# Calculated density of states near the Fermi level and Fermi velocity of crystals that contain nickel

For 7 crystals that contain nickel I calculated the density of states near the Fermi level and Fermi velocity with RPBE, running the calculations in GPAW 26.7.0. The table lists the results. Before these calculations, the crystal structures were relaxed with PBE. Note on the mean atomic mass: it is derived from the formula, not from the calculations.

```
crystal	structure	mean atomic mass (u)	DOS within 0.2 eV of the Fermi level (states/eV per atom)	mean Fermi velocity (×10⁵ m/s)
Fe2NiRu	P4/mmm	68	1.6	1.9
NiRu	CsCl type	80	1.2	4.0
MnFeNi2	I-4m2	57	0.7	3.1
AlNi	Pmmn	43	0.6	4.4
NiPtAsI	P3m1	114	0.6	3.4
NiPdBi2	P-3m1	146	0.6	6.4
ZnNiBi2	P-3m1	136	0.5	6.2
```

I see a tendency for crystals with a higher density of states near the Fermi level to have a lower Fermi velocity, with some exceptions. This does not hold for NiRu and MnFeNi2: NiRu has the higher density of states near the Fermi level of the two, 1.2 states/eV per atom against 0.7 states/eV per atom, and still the higher Fermi velocity, 4.0 ×10⁵ m/s against 3.1 ×10⁵ m/s. Of all the crystals here, NiPdBi2 has the highest Fermi velocity (6.4 ×10⁵ m/s) and Fe2NiRu the lowest Fermi velocity (1.9 ×10⁵ m/s).